Scope: 7 crystals of space group Fm-3m that contain oxygen. Quantities: lattice parameter a and maximum atomic spin moment. Method: PBE, run in Quantum ESPRESSO.

\begin{tabular}{lrr}
\hline
crystal & a (Å) & max. spin moment of an atom (μB) \\
\hline
TaFeGe2O6 & 7.714 & 0.8 \\
SrCaRu2O6 & 7.883 & 1.0 \\
Ba2MgIrO6 & 8.168 & 1.1 \\
Ba2SrIrO6 & 8.648 & 1.2 \\
CoGe2TeO6 & 7.896 & 2.4 \\
Sr2MnFeO6 & 7.714 & 2.9 \\
TaFePb2O6 & 8.072 & 3.8 \\
\hline
\end{tabular}

For these crystals, the maximum atomic spin moment is not a useful indicator of the lattice parameter a. Averaged over the 3 crystals that contain iron, the lattice parameter a is 7.833 Å. Over the remaining crystals it is 8.149 Å.